## Crystals of space group Fm-3m, calculated net spin moment per atom, degree of spin polarisation near the Fermi level and Young's modulus

Below are net spin moment per atom, degree of spin polarisation near the Fermi level and Young's modulus of 10 crystals of space group Fm-3m. We calculated them with the unnamed code at the PBE level.

\begin{tabular}{lrrr}
\hline
crystal & net moment per atom (μB) & degree of spin polarisation (\%) & Young's modulus (GPa) \\
\hline
Cs2MoCl6 & 0.22 & 100.00 & 9 \\
Fe8CN & 1.85 & 30.79 & 64 \\
Ba2NaRuO6 & 0.07 & 51.13 & 106 \\
Fe3Sn & 1.65 & 44.49 & 106 \\
Sc6Cr2CN & 0.98 & 14.91 & 123 \\
Sr2MgReO6 & 0.10 & 75.56 & 189 \\
KHf2TiO6 & 0.10 & 94.64 & 207 \\
CaLaFe2O6 & 0.64 & 50.68 & 222 \\
Sr2HfFeO6 & 0.20 & 100.00 & 241 \\
MnFeNi6 & 1.25 & 39.11 & 251 \\
\hline
\end{tabular}

We see no clear pattern between net spin moment per atom and Young's modulus in this set. Among the entries, 5 contain oxygen. Their Young's modulus averages 193 GPa, while the other crystals average 111 GPa. Of all entries, MnFeNi6 has the highest Young's modulus, 251 GPa. Cs2MoCl6 has the lowest one, 9 GPa.